For 16 crystals that contain zinc I computed the formation energy and mean nearest-neighbour distance with PBEsol in VASP, and the results are collected in the table below. The mean atomic mass does not depend on the calculations at all, as it is fixed by the formula.

| crystal | structure | mean atomic mass (u) | formation energy (eV/atom) | mean nearest-neighbour distance (Å) |
|---|---|---|---|---|
| ZnFe5O8 | F-43m | 33.76 | −1.289 | 1.914 |
| MgZnCu2O4 | P3m1 | 35.10 | −1.240 | 1.939 |
| Zn2As2O7 | C2/m | 35.69 | −1.355 | 1.768 |
| MnZnO2 | P-6m2 | 38.08 | −1.301 | 2.050 |
| ZnGeO2 | P3m1 | 42.50 | −1.088 | 1.997 |
| Mn6ZnGaN2 | Fm-3m | 49.27 | −0.366 | 2.022 |
| ZrZnSeO2 | P4/mmm | 53.51 | −1.668 | 2.316 |
| Zn5Ga3 | R-3m | 67.01 | 0.032 | 2.671 |
| Zn3Cd2Se4S | R3m | 76.89 | −0.625 | 2.441 |
| Cu2ZnSnSe4 | I-4 | 78.38 | −0.369 | 2.421 |
| TiZnPd2 | P4/mmm | 81.52 | −0.558 | 2.676 |
| ZnAlPdPt | Fmmm | 98.47 | −0.762 | 2.650 |
| ZnHg2SeS2 | I-4m2 | 101.61 | −0.364 | 2.468 |
| Zn2Pb | antifluorite | 112.65 | 0.326 | 2.823 |
| Zn3Hg3Te5S | P3m1 | 122.33 | −0.238 | 2.635 |
| ZnPt | CsCl type | 130.23 | −0.508 | 2.628 |

As a rough rule in this table, the mean nearest-neighbour distance is larger for crystals whose formation energy is higher, although not every pair follows it. This does not hold for Mn6ZnGaN2 and ZnAlPdPt: the formation energy of Mn6ZnGaN2 is higher (−0.366 eV/atom compared with −0.762 eV/atom), but its mean nearest-neighbour distance is smaller, 2.022 Å against 2.650 Å. Taking only the 6 crystals that contain oxygen, the average formation energy is −1.323 eV/atom, compared with −0.343 eV/atom for those that do not.